For 8 point defects in crystals that contain magnesium, the table gives distance to the site's neighbours and change in volume per atom. The values come from r2SCAN+rVV10 calculations run in the unnamed plane-wave code.

| crystal | crystal structure | defect | mean distance to neighbours (Å) | change in volume (%) |
|---|---|---|---|---|
| MgVO3 | Cmcm | Bi-doped, cell of 40 atoms | 2.093 | -1.07 |
| Mg2AlAgTe4 | I-42m | Zn-doped, cell of 40 atoms | 2.632 | -0.22 |
| La2MgGeO6 | R-3 | Ga-doped, cell of 70 atoms | 1.957 | 0.44 |
| MgTiNi2Sb2 | I-42d | Cu-doped, cell of 24 atoms | 2.617 | 0.86 |
| Mg2InAgS4 | I-42m | Sb-doped, cell of 40 atoms | 2.724 | 1.98 |
| MgO | rock salt | As-doped, cell of 54 atoms | 2.256 | 2.27 |
| BaSr2MgGe2O8 | P-3m1 | P-doped, cell of 28 atoms | 2.163 | 4.47 |
| MgVO2 | C2/m | Sr-doped, cell of 32 atoms | 2.314 | 4.95 |

In this table, distance to the site's neighbours and change in volume per atom show no clear relation. At the top of the range in change in volume per atom stands Sr-doped MgVO2 with 4.95 %. At the bottom stands Bi-doped MgVO3 with -1.07 %.